**Crystals of space group P-6m2: mean nearest-neighbour distance, formation energy, density and density of states near the Fermi level**

Given below are mean nearest-neighbour distance, formation energy, density and density of states near the Fermi level of 8 crystals of space group P-6m2, as calculated with vdW-DF-cx using VASP.

```
crystal,mean nearest-neighbour distance (Å),formation energy (eV/atom),density (g/cm³),DOS within 0.2 eV of the Fermi level (states/eV per atom)
TiTaSe4,2.5793,-0.928,7.2,0.7
NbWS4,2.4418,-1.064,6.1,0.4
In2AuSn,2.9386,-0.045,9.5,0.4
Ag2AuSn,2.8895,0.051,11.7,0.3
AgAu2Sn,2.7797,0.020,12.1,0.5
TaMoSe4,2.5634,-0.743,7.9,0.4
HfNbV2N4,2.1102,-1.391,9.2,0.3
TaWSe4,2.5655,-0.674,9.1,0.4
```

Where the formation energy is higher, the mean nearest-neighbour distance is usually larger as well. Against this trend, the mean nearest-neighbour distance of Ag2AuSn (2.8895 Å) is smaller than that of In2AuSn (2.9386 Å), even though the formation energy of Ag2AuSn (0.051 eV/atom) is higher than that of In2AuSn (−0.045 eV/atom).